## Mean nearest-neighbour distance and surface energy of films that contain phosphorus

This table reports calculated mean nearest-neighbour distance and surface energy for 12 films that contain phosphorus. The calculations used PET-OMat-S in UPET.

| crystal | crystal structure | film | mean nearest-neighbour distance (Å) | surface energy (J/m²) |
|---|---|---|---|---|
| Sc2BiP(11-20) | P6_3/mmc | 5.7 Å | 2.6492 | 1.092 |
| In2AsP(11-20) | P3m1 | 6.4 Å | 2.5845 | 0.473 |
| Ga5SbAs2P2(100) | I-4m2 | 8.0 Å | 2.4424 | 0.546 |
| Al3In2As3P2(11-20) | R3m | 4.1 Å | 2.4073 | 0.495 |
| Ga2AsP(100) | C2/m | 13.1 Å | 2.3955 | 0.827 |
| Al5As3P2(100) | Imm2 | 7.9 Å | 2.3847 | 0.762 |
| AlGa2As2P(100) | I-4m2 | 4.0 Å | 2.3729 | 0.525 |
| AlGa4P5(11-20) | R3m | 5.7 Å | 2.3560 | 0.816 |
| AlGa2P3(100) | Imm2 | 7.7 Å | 2.3552 | 0.797 |
| AlGaInP3(010) | Imm2 | 4.0 Å | 2.3526 | 0.575 |
| Al4GaAsP4(010) | Cm | 3.9 Å | 2.3215 | 0.648 |
| In3P2N(11-20) | P3m1 | 3.9 Å | 2.3019 | 0.386 |

Sorting the crystals by surface energy does not produce any clear ordering in mean nearest-neighbour distance. Among the entries, the largest mean nearest-neighbour distance belongs to Sc2BiP(11-20), at 2.6492 Å, and the smallest to In3P2N(11-20), at 2.3019 Å.